### How films that contain iridium compare in work function and density of states near the Fermi level

The table below lists the work function and density of states near the Fermi level of 8 films that contain iridium, all calculated with vdW-DF-cx in SIESTA 5.4.2. All calculations start from crystal structures that PBEsol has already relaxed.

| crystal | crystal structure | film | work function (eV) | DOS within 0.2 eV of the Fermi level (states/eV per atom) |
|---|---|---|---|---|
| Pd3Ir2(001) | Immm | 6.8 Å | 4.87 | 1.6 |
| Mn3Ir(0001) | – | 8 Å, Mn at the surface | 4.91 | 1.2 |
| NiIr2Si6(100) | I4/mmm | 5.9 Å | 4.79 | 0.4 |
| Ti2Pt3Ir3(111) | – | 9 Å, Ir at the surface | 5.12 | 0.9 |
| VIr(110) | P4/mmm | 5.8 Å | 4.62 | 1.2 |
| Al2FeIr(110) | Heusler | 8.3 Å | 4.72 | 0.9 |
| Mg3Mn3Ir2(0001) | – | 8 Å, Mg at the surface | 3.81 | 1.0 |
| Mn3Al3Ir2(0001) | – | 8 Å, Al at the surface | 4.59 | 0.9 |

No crystal here has a density of states near the Fermi level above that of Pd3Ir2(001), 1.6 states/eV per atom, and none falls below that of NiIr2Si6(100), 0.4 states/eV per atom. This set of crystals reveals no clear connection between the density of states near the Fermi level and the work function.